Calculations with r2SCAN in the unnamed code gave surface energy, minimum direct gap and electron affinity for 11 films that contain lanthanum. The results are listed below.

| crystal | crystal structure | film | surface energy (J/m²) | minimum direct gap (eV) | electron affinity (eV) |
|---|---|---|---|---|---|
| La2O3(11-20) | P-3m1 | 5.9 Å | 1.203 | 2.9 | 1.00 |
| LaYO3(10-10) | R32 | 6.9 Å | 0.983 | 3.2 | 1.34 |
| LaH3(110) | Fm-3m | 5.8 Å | 0.907 | 1.4 | 1.37 |
| LaBC(100) | I4mm | 9.9 Å | 0.935 | 1.1 | 1.69 |
| KLaHf2O6(100) | I-42m | 11.4 Å | 1.265 | 4.3 | 1.87 |
| La2SeNF(110) | C2/m | 15.1 Å | 0.906 | 2.5 | 2.02 |
| LiLaTiO4(100) | P4/nmm | 9.4 Å | 1.020 | 2.8 | 2.44 |
| LaTaO4(010) | P2/c | 11.3 Å | 0.704 | 4.5 | 2.61 |
| LaAs2(001) | P2_1/c | 10.2 Å | 1.001 | 0.6 | 3.20 |
| LaTaSiGeO8(100) | I-4m2 | 6.9 Å | 0.721 | 3.5 | 3.96 |
| LaBiO4(001) | C2/c | 6.2 Å | 1.045 | 1.3 | 4.44 |

The surface energy is highest for KLaHf2O6(100) (1.265 J/m²) and lowest for LaTaO4(010) (0.704 J/m²). The surface energy and the electron affinity show no clear relation in this table. LaYO3(10-10) and LaAs2(001) have nearly the same surface energy, 0.983 J/m² and 1.001 J/m². Their electron affinity differs clearly: 1.34 eV against 3.20 eV.